**Crystals of space group P4/mmm and their volume per atom, net spin moment per atom and formation energy**

Listed here are 11 crystals of space group P4/mmm together with their volume per atom, net spin moment per atom and formation energy, each value having been calculated at the PBEsol level in VASP 6.6.1.

| crystal | volume per atom (Å³) | net moment per atom (μB) | formation energy (eV/atom) |
|---|---|---|---|
| Fe3Co2Pd | 11.710 | 1.98 | −0.01 |
| Fe6PtGe | 11.826 | 1.71 | −0.08 |
| LaEuMn2O6 | 11.117 | 1.34 | −2.62 |
| Zn2Fe6SeC | 13.205 | 1.15 | 0.47 |
| MnSn2 | 21.576 | 1.01 | 0.16 |
| CoPd3 | 13.845 | 0.72 | 0.13 |
| LaEuNi2O6 | 10.608 | 0.60 | −2.11 |
| Sr2CrCuO4 | 13.222 | 0.46 | −2.01 |
| BaCaCr2O6 | 11.054 | 0.39 | −2.45 |
| TiAg2Au | 16.737 | 0.25 | 0.00 |
| NbAl2Co | 14.089 | 0.11 | −0.31 |

As a rule, those crystals whose formation energy is higher also have a volume per atom that is larger. Not every crystal fits. Fe3Co2Pd has a higher formation energy than Sr2CrCuO4 (−0.01 eV/atom against −2.01 eV/atom), but a smaller volume per atom (11.710 Å³ against 13.222 Å³).